For 13 point defects in crystals that contain gallium, the maximum gap near the Fermi level and defect formation energy were calculated at the r2SCAN level in VASP. The results are tabulated below.

| crystal | crystal structure | defect | max. gap near the Fermi level (eV) | defect formation energy (eV) |
|---|---|---|---|---|
| Ga4SbAsP2 | I-4 | Ga-on-As antisite, cell of 40 atoms | 0.818 | 2.2 |
| TaGa2SbO8 | Cmmm | O vacancy (next to 2 Ga and 1 Ta), cell of 23 atoms | 2.061 | 5.9 |
| Ga2Te5 | I4/m | H interstitial, cell of 29 atoms | 1.142 | 1.3 |
| AlGaB4N6 | Pm | N vacancy (site 3 of 6), cell of 23 atoms | 2.239 | 2.8 |
| Ga3As2P | I-4m2 | As-on-P antisite, cell of 30 atoms | 1.344 | 0.1 |
| GaBN2 | P3m1 | B-on-Ga antisite, cell of 36 atoms | 3.829 | −1.6 |
| Ga2Ag2Te3S | C2 | S-on-Te antisite (site 1 of 2), cell of 32 atoms | 0.862 | −0.3 |
| AlGa2In3N6 | Cm | Ga-on-In antisite (site 1 of 3), cell of 36 atoms | 1.157 | −1.3 |
| Sc3Ga2InN6 | Cm | Sc-on-Ga antisite (site 1 of 2), cell of 24 atoms | 1.585 | −4.0 |
| Al5GaP6 | P31m | Ga-on-Al antisite (site 1 of 2), cell of 36 atoms | 2.036 | 0.5 |
| GaBO3 | R-3c | B vacancy, cell of 39 atoms | 3.308 | 11.0 |
| Ga2AsP | Cm | P vacancy (site 1 of 2), cell of 31 atoms | 0.659 | 3.8 |
| Sc2GaInO6 | Cm | Ga-on-Sc antisite (site 2 of 2), cell of 30 atoms | 3.522 | 4.5 |

The defect formation energy did not follow the maximum gap near the Fermi level in any evident way. Of all entries, the B vacancy in GaBO3 had the highest defect formation energy (11.0 eV) and the Sc-on-Ga antisite in Sc3Ga2InN6 the lowest (−4.0 eV). Of the entries, 3 contain oxygen. Their mean defect formation energy was 7.1 eV, against 0.3 eV for the others.

Each defect was neutral, and the pure elements served as the reservoir for exchanged atoms in the energies.